Point defects in crystals that contain hafnium: computed distance to the site's neighbours and density of states near the Fermi level

Calculations with r2SCAN, carried out in the unnamed plane-wave code, give the distance to the site's neighbours and density of states near the Fermi level of the 18 point defects in crystals that contain hafnium listed below.

| crystal | crystal structure | defect | mean distance to neighbours (Å) | DOS within 0.4 eV of the Fermi level (states/eV per atom) |
|---|---|---|---|---|
| HfZn2 | cubic Laves | 6.25% Cu | 2.54 | 0.9 |
| Hf3Co2Si3 | Cmcm | 16.7% Ti | 3.00 | 0.7 |
| ZrHfMo4 | F-43m | 25% W | 2.69 | 0.5 |
| HfNi2Si2 | I4/mmm | 10% Cu | 2.30 | 0.5 |
| HfWGeC | R3m | O-doped, cell of 28 atoms | 2.37 | 0.5 |
| HfW2 | cubic Laves | Mo-doped, cell of 24 atoms | 2.68 | 0.4 |
| HfTi2N3 | P2/m | 8.33% C | 2.19 | 0.4 |
| HfMoCN | P3m1 | Ti-doped, cell of 36 atoms | 2.28 | 0.4 |
| HfTi7Si8 | Pm | Zr-doped, cell of 32 atoms | 2.69 | 0.4 |
| HfSi | Pnma | 25% Nb | 2.70 | 0.3 |
| ZrHfTi2Si4 | P-1 | Ge-doped, cell of 32 atoms | 2.68 | 0.3 |
| HfTaSe4 | – | 12.5% Cl, sheet | 2.64 | 0.3 |
| Hf2CN | C2/m | Ti-doped, cell of 32 atoms | 2.26 | 0.2 |
| Hf3CN2 | C2/c | O-doped, cell of 36 atoms | 2.36 | 0.2 |
| HfSi2 | Cmcm | Sc-doped, cell of 30 atoms | 2.78 | 0.2 |
| ZrHfC2 | R-3m | B-doped, cell of 28 atoms | 2.38 | 0.2 |
| HfC | rock salt | 3.7% F | 2.46 | 0.2 |
| SrHfP2 | R-3m | Ba-doped, cell of 28 atoms | 3.08 | 0.1 |

With 3.08 Å, Ba-doped SrHfP2 shows the largest distance to the site's neighbours of the set, whereas HfTi2N3 with 8.33% C, at 2.19 Å, shows the smallest distance to the site's neighbours. Within this set, the distance to the site's neighbours and the density of states near the Fermi level do not follow each other in any clear way. Taken on their own, the 4 crystals that contain nitrogen give a mean distance to the site's neighbours of 2.27 Å, against 2.64 Å for the rest.